Crystals of space group Cm: mean nearest-neighbour distance and density

Below are the mean nearest-neighbour distance and density of 15 crystals of space group Cm. All values come from PBE+D3(BJ) calculations run in VASP.

```
crystal       mean nearest-neighbour distance (Å)  density (g/cm³)
SnSeS                                       2.625              5.3
BiSb3TeSe2S3                                2.768              6.0
Pt4Te3Se4S                                  2.550              9.8
W2Se3S                                      2.470              9.1
In6TeSe4S                                   2.685              6.1
TaMoSe4                                     2.552              8.1
ZrHf3TeSe7                                  2.675              7.3
AlCuI3Br                                    2.642              5.2
TaNbV2Se10                                  2.314              5.1
Al6Te2Se3S                                  2.459              3.6
ZrHfTiSe6                                   2.609              6.4
Al2TeSe                                     2.523              3.9
TaSbS4                                      2.481              5.6
GaCuIBr3                                    2.580              5.2
WMo2Se4S2                                   2.469              7.4
```

The highest density in the table belongs to Pt4Te3Se4S, at 9.8 g/cm³, and the lowest to Al6Te2Se3S, at 3.6 g/cm³. As far as this table goes, knowing the mean nearest-neighbour distance says little about the density. On average, the density comes to 4.2 g/cm³ for the 3 crystals that contain aluminium, against 6.8 g/cm³ for the rest.